Calculated volume per atom and density for crystals of space group P4_2/nmc

Using PET-MAD-S 1.6 in UPET, we computed the volume per atom and density of 7 crystals of space group P4_2/nmc. The table summarizes these results. The mean atomic mass column requires no calculation. The formula alone determines it.

```
crystal  volume per atom (Å³)  density (g/cm³)  mean atomic mass (u)
ZrSe2                    24.5             5.62                    83
HfSe2                    24.0             7.77                   112
ZrS2                     21.1             4.07                    52
SnO2                     11.4             7.30                    50
ZrO2                     11.3             6.03                    41
HfO2                     11.1            10.48                    70
TiO2                      9.9             4.46                    27
```

Among these crystals, the volume per atom is largest for ZrSe2 (24.5 Å³). It is smallest for TiO2 (9.9 Å³). A larger volume per atom usually goes with a higher mean atomic mass in this set. Compare SnO2 with HfO2. The volume per atom is larger for SnO2 (11.4 Å³ against 11.1 Å³). The mean atomic mass is lower for SnO2 (50 u against 70 u). The volume per atom increases monotonically in ZrO2 11.3 Å³, ZrS2 21.1 Å³, ZrSe2 24.5 Å³, where one element goes down its group.